The table below gives the lattice parameter a and minimum direct gap of 10 crystals with the wurtzite structure, as calculated with r2SCAN in the unnamed code.

| crystal | a (Å) | minimum direct gap (eV) |
|---|---|---|
| CdSe | 4.34 | 1.10 |
| ZnTe | 4.31 | 1.83 |
| CdS | 4.16 | 1.63 |
| MgS | 4.03 | 4.15 |
| AlAs | 4.01 | 2.29 |
| ZnSe | 4.00 | 1.92 |
| GaP | 3.84 | 1.74 |
| ZnS | 3.81 | 2.78 |
| GaN | 3.18 | 2.35 |
| AlN | 3.11 | 4.88 |

The largest lattice parameter a in the table is found for CdSe (4.34 Å), and the smallest for AlN (3.11 Å). A tendency can be seen for the minimum direct gap to be smaller where the lattice parameter a is larger. An exception is seen with MgS and GaP: MgS has the larger lattice parameter a (4.03 Å against 3.84 Å), yet its minimum direct gap (4.15 eV) is larger than that of GaP (1.74 eV). When one element is exchanged for heavier members of the same group, as in ZnS 3.81 Å, ZnSe 4.00 Å, ZnTe 4.31 Å, the lattice parameter a rises at each step. A clear difference in minimum direct gap (4.15 eV against 1.92 eV) is found between MgS and ZnSe, even though their lattice parameters a (4.03 Å and 4.00 Å) are close.